### Crystals of the CdI2 type: bulk modulus, lattice parameter c and elastic constant C11

For 14 crystals of the CdI2 type, the bulk modulus, lattice parameter c and elastic constant C11 given here were computed with rVV10, using the unnamed plane-wave code.

```
crystal  bulk modulus (GPa)  c (Å)  C11 (GPa)
ZrTe2                 30.24   6.74         70
TaSe2                 42.99   6.33        128
HfSe2                 35.90   6.20        112
SiSe2                 39.67   6.13        142
SnSe2                 34.72   6.05         91
GeSe2                 35.95   5.91         93
SiS2                  45.85   5.84        186
GeCl2                 21.82   5.79         50
CoCl2                 29.15   5.64         71
VCl2                  29.96   5.59         83
PtSe2                 54.50   5.15        160
PtS2                  53.87   5.03        194
SiO2                  90.84   4.56        472
NiO2                  79.38   4.28        343
```

As a rule, though with exceptions, a crystal whose bulk modulus is higher also has a higher elastic constant C11. Compare ZrTe2 with CoCl2. The former has the higher bulk modulus, 30.24 GPa against 29.15 GPa, but its elastic constant C11 is lower, 70 GPa against 71 GPa. Averaged over the 3 crystals that contain chlorine, the bulk modulus is 26.98 GPa, against 49.45 GPa for the rest. At 90.84 GPa, the bulk modulus of SiO2 is the highest listed, whereas that of GeCl2, at 21.82 GPa, is the lowest. In the sequence SiO2 90.84 GPa, SiS2 45.85 GPa, SiSe2 39.67 GPa, only one element changes, descending its group, and the bulk modulus goes down each time.